**Formation energy, mean nearest-neighbour distance, effective electron mass and effective hole mass computed for crystals of space group Pm**

Listed below are formation energy, mean nearest-neighbour distance, effective electron mass and effective hole mass for 17 crystals of space group Pm. None of the values is measured, since all come from PBEsol calculations in VASP.

| crystal | formation energy (eV/atom) | mean nearest-neighbour distance (Å) | electron mass (mₑ) | hole mass (mₑ) |
|---|---|---|---|---|
| NaLiHf4Bi2O12 | -2.793 | 2.1033 | 0.9 | 0.931 |
| CsRbGe2I6 | -0.970 | 2.9639 | 0.5 | 0.721 |
| BaZr2PbO6 | -2.979 | 2.1620 | 0.7 | 0.695 |
| MgZnSn2O4 | -1.512 | 2.0602 | 0.4 | 0.641 |
| YSc2Ga3N6 | -1.035 | 2.1191 | 0.3 | 0.590 |
| Mg4TeSe2S | -1.153 | 2.5365 | 0.2 | 0.507 |
| Zn2Pb6Se5S3 | -0.519 | 2.6741 | 0.3 | 0.487 |
| Mg2BeCd2HgS6 | -0.844 | 2.3464 | 0.2 | 0.455 |
| Y2Sc5InN8 | -1.712 | 2.2599 | 0.2 | 0.426 |
| Mg2Zn2Te2SeS | -0.766 | 2.4907 | 0.2 | 0.393 |
| Mg3HgSe4 | -0.955 | 2.5797 | 0.1 | 0.351 |
| Mg4Cd4Te5Se3 | -0.691 | 2.6756 | 0.1 | 0.344 |
| Al8As5P3 | -0.480 | 2.4066 | 0.3 | 0.285 |
| AgAu3Hg4Te4I4 | -0.180 | 2.7130 | 0.2 | 0.248 |
| Mg2ZnCdTe4 | -0.589 | 2.7117 | 0.1 | 0.240 |
| Al3GaSb3As | -0.155 | 2.5659 | 0.2 | 0.178 |
| AlGaInAs2P | -0.323 | 2.4324 | 0.1 | 0.125 |

The formation energy ranges from -2.979 eV/atom for BaZr2PbO6 to -0.155 eV/atom for Al3GaSb3As. Where the formation energy is higher, the effective hole mass is usually smaller.

CsRbGe2I6 runs against this tendency when compared with Y2Sc5InN8. Its formation energy is higher, with -0.970 eV/atom as opposed to -1.712 eV/atom. Its effective hole mass, however, is larger, with 0.721 mₑ as opposed to 0.426 mₑ. Another exception involves Zn2Pb6Se5S3 and Mg3HgSe4. Here Zn2Pb6Se5S3 has a higher formation energy, -0.519 eV/atom versus -0.955 eV/atom. Its effective hole mass of 0.487 mₑ is still larger than the 0.351 mₑ of Mg3HgSe4. The 3 crystals that contain oxygen have a mean formation energy of -2.428 eV/atom. The remaining crystals average -0.741 eV/atom. The formation energy is almost identical for CsRbGe2I6 (-0.970 eV/atom) and Mg3HgSe4 (-0.955 eV/atom). The effective hole mass, by contrast, is 0.721 mₑ for CsRbGe2I6 and 0.351 mₑ for Mg3HgSe4. Whether every crystal listed here can be synthesised is not settled by such calculations. Some are known only from theory.